The table lists the ionisation energy, mean nearest-neighbour distance and band gap of 11 single layers. All values were calculated with revPBE in SIESTA.

| crystal | ionisation energy (eV) | mean nearest-neighbour distance (Å) | band gap (eV) |
|---|---|---|---|
| MoO2 | 6.6 | 2.05 | 0.9 |
| MoTe2 | 4.7 | 2.77 | 1.0 |
| WMoO4 | 6.4 | 2.04 | 1.1 |
| MoSe2 | 5.2 | 2.58 | 1.4 |
| MoS2 | 5.7 | 2.43 | 1.5 |
| ZrBrN | 6.1 | 2.42 | 1.6 |
| PtO2 | 7.1 | 2.06 | 1.7 |
| SbBrO | 6.4 | 2.53 | 1.7 |
| AlN | 5.4 | 1.82 | 3.1 |
| AlB3N4 | 5.6 | 1.51 | 4.4 |
| BN | 5.9 | 1.46 | 4.5 |

Among these crystals, the ionisation energy is highest for PtO2 (7.1 eV). It is lowest for MoTe2 (4.7 eV). In this table, the ionisation energy and the mean nearest-neighbour distance show no clear relation. 4 crystals in the table contain oxygen. Their mean ionisation energy is 6.6 eV. The mean for the other crystals is 5.5 eV.